Values of minimum direct gap and elastic constant C11 are given for 7 crystals of space group P3m1. They were obtained from vdW-DF-cx calculations run in SIESTA.

| crystal | minimum direct gap (eV) | C11 (GPa) |
|---|---|---|
| Ga3InTe2Se2 | 0.35 | 73.7 |
| ZnCdSe2 | 0.80 | 78.6 |
| CdZnS2 | 1.48 | 93.3 |
| SnSeS | 0.95 | 108.1 |
| BaAlSiH | 1.20 | 132.8 |
| Zn2BrN | 0.21 | 152.7 |
| ZnSiN2 | 0.74 | 313.1 |

No crystal in the table exceeds CdZnS2 in minimum direct gap (1.48 eV), and none falls below Zn2BrN (0.21 eV). The data show no systematic dependence of minimum direct gap on elastic constant C11.